The table lists the mean nearest-neighbour distance, density and elastic constant C44 of 10 crystals of three elements, calculated with PET-OMAD-S in UPET 0.3.1. Mean atomic mass is included as a quantity fixed by the formula, independent of the calculations.

| crystal | mean atomic mass (u) | mean nearest-neighbour distance (Å) | density (g/cm³) | C44 (GPa) |
|---|---|---|---|---|
| Sr2FeH6 (Fm-3m) | 26 | 1.83 | 3.989 | 27.7 |
| CdCO3 (R-3c) | 34 | 1.49 | 5.008 | 35.9 |
| BaTiF6 (R-3m) | 37 | 1.98 | 4.377 | 16.8 |
| Sc5GaP6 (P4/mmm) | 40 | 2.61 | 3.693 | 23.9 |
| Al4SbAs3 (P3m1) | 57 | 2.49 | 3.874 | 27.6 |
| Na6CdBr8 (Fm-3m) | 59 | 2.88 | 3.552 | 8.4 |
| HfTiC (R3m) | 79 | 2.16 | 9.078 | 36.4 |
| ScNiBi (half-Heusler) | 104 | 2.67 | 8.866 | 54.7 |
| Rb2SnI6 (Fm-3m) | 117 | 3.13 | 4.654 | 7.9 |
| HfIrSb (half-Heusler) | 164 | 2.72 | 13.253 | 61.0 |

Of all entries, the elastic constant C44 is highest for HfIrSb, at 61.0 GPa, and lowest for Rb2SnI6, at 7.9 GPa. A higher density is, for the most part, accompanied by a higher elastic constant C44. The tendency does not hold for Rb2SnI6 and Sc5GaP6. Although Rb2SnI6 has a higher density (4.654 g/cm³, against 3.693 g/cm³ for Sc5GaP6), its elastic constant C44 of 7.9 GPa is lower than the 23.9 GPa of Sc5GaP6.